Table of maximum shift of a host atom and maximum gap near the Fermi level for point defects in crystals that contain zinc

Calculated maximum shift of a host atom and maximum gap near the Fermi level for 13 point defects in crystals that contain zinc. Method: PBEsol. Code: unnamed code.

```
crystal      crystal structure                                                                                           defect  max. shift of a host atom (Å)  max. gap near the Fermi level (eV)
MgZn4O5                    I-4                                                              Mg-on-Zn antisite, cell of 40 atoms                          0.015                               1.227
ScZn3GaO6                  R3m                                                Ga-on-Zn antisite (site 3 of 3), cell of 33 atoms                          0.098                               1.413
ZnCu2GeS4                I-42m                                                                Cu interstitial, cell of 33 atoms                          0.145                               0.208
ZnCd3S4                  P-42m                       Zn interstitial, −0.5% biaxial strain in the (001) plane, cell of 33 atoms                          0.159                               0.933
Zn3AlInO6                  R3m                                                        O vacancy (site 3 of 6), cell of 32 atoms                          0.262                               0.646
ScZnAlO4                   R3m                                                                Zn interstitial, cell of 29 atoms                          0.370                               2.014
K4ZnP2                    R-3m               K vacancy (10-fold site), +1% biaxial strain in the (0001) plane, cell of 27 atoms                          0.410                               0.948
MgZnO2                    P3m1                             Mg vacancy, +2% biaxial strain in the (0001) plane, cell of 35 atoms                          0.438                               1.825
ZnGa2S4                    I-4                                                                      S vacancy, cell of 34 atoms                          0.528                               2.224
MgZnSiO4                  Imma                                                                 O interstitial, cell of 29 atoms                          1.084                               2.988
ZnCd5Hg2Se8                 Cm                                                       Se vacancy (site 1 of 8), cell of 31 atoms                          1.252                               0.811
MgZnSe2                   R-3m                                                                Mg interstitial, cell of 29 atoms                          2.866                               0.409
Zn2HgTe2Se                  Cm  Te vacancy (next to 1 Hg and 3 Zn), +4.5% biaxial strain in the (10-10) plane, cell of 23 atoms                          3.628                               0.454
```

In this table, maximum gap near the Fermi level does not track maximum shift of a host atom in any visible way. Largest value of maximum shift of a host atom is for the Te vacancy in Zn2HgTe2Se (3.628 Å). Smallest is for the Mg-on-Zn antisite in MgZn4O5 (0.015 Å). Of these crystals, 3 contain selenium. Their maximum shifts of a host atom average 2.582 Å, against 0.351 Å for the others.